Formation energy, maximum zone-centre phonon frequency without LO shift, bulk modulus and Young's modulus for crystals of space group C2/m

Set: 11 crystals of space group C2/m. Quantities: formation energy, maximum zone-centre phonon frequency without LO shift, bulk modulus and Young's modulus. Source: PET-OMat-S calculations in UPET 0.3.1.

```
crystal	formation energy (eV/atom)	max. phonon at Γ, no LO shift (cm⁻¹)	bulk modulus (GPa)	Young's modulus (GPa)
Ta3VC4	-0.58	717.6	296.8	438.1
Sc7InN8	-1.68	620.3	188.9	327.7
Ge4C	0.37	619.2	81.1	134.1
TaMnSi4	-0.34	428.5	175.3	309.6
Zr2Si3Sb	-0.54	377.6	107.8	138.6
Al5Co2Ir3	-0.81	372.2	204.2	238.9
FeCo3	0.02	274.8	175.6	198.1
Mn2CoIr	-0.03	266.3	123.5	279.1
CrW7	0.04	248.0	282.8	347.7
CsYZn8	-0.06	195.4	19.4	29.6
CsRbLu2Se4	-1.69	165.8	36.2	54.9
```

The formation energy is highest for Ge4C and lowest for CsRbLu2Se4. The two values are 0.37 eV/atom and -1.69 eV/atom. Plotted against the maximum zone-centre phonon frequency without LO shift, the formation energy shows no clear pattern. Maximum zone-centre phonon frequency without LO shift: 620.3 cm⁻¹ for Sc7InN8, 619.2 cm⁻¹ for Ge4C. Formation energy: -1.68 eV/atom and 0.37 eV/atom. Close in the first, clearly apart in the second.